**Crystals that contain aluminium, with estimated Vickers hardness and Debye temperature**

Calculated estimated Vickers hardness and Debye temperature are tabulated for 11 crystals that contain aluminium. Calculations were done with PBEsol in SIESTA. Mean atomic masses are taken from the formulas, not from the calculations.

```
crystal            estimated Vickers hardness (GPa)  mean atomic mass (u)  elastic Debye temperature (K)
AlIn2Sb3 (I-4m2)                                3.6                 103.7                          220.2
AlGa2InSb4 (Pmm2)                               4.1                  96.0                          241.0
AlSb (wurtzite)                                 4.3                  74.4                          280.4
Al2SbAs (P-4m2)                                 5.0                  62.7                          322.3
AlGa2SbP2 (P3m1)                                5.8                  58.4                          352.4
Al3SbAsP (P3m1)                                 5.6                  51.4                          370.4
Al3InP4 (P-43m)                                 6.2                  40.0                          437.6
Al2AsP (R3m)                                    6.4                  40.0                          442.0
AlGa2P3 (I-4m2)                                 7.5                  43.2                          455.6
AlP (R-3m)                                      6.2                  29.0                          510.6
AlB2As3 (P3m1)                                 11.1                  45.6                          520.3
```

Of all entries, AlB2As3 has the highest estimated Vickers hardness (11.1 GPa) and AlIn2Sb3 the lowest (3.6 GPa). A tendency is seen: as the Debye temperature rises, the estimated Vickers hardness mostly rises with it. Compare AlP (Debye temperature 510.6 K, estimated Vickers hardness 6.2 GPa) with Al2AsP (Debye temperature 442.0 K, estimated Vickers hardness 6.4 GPa). AlP has the higher Debye temperature, yet the lower estimated Vickers hardness. AlP and AlB2As3 have nearly the same Debye temperature (510.6 K and 520.3 K), but their estimated Vickers hardness differs clearly: 6.2 GPa against 11.1 GPa. The mean estimated Vickers hardness is 4.7 GPa for the 6 crystals that contain antimony and 7.5 GPa for all others.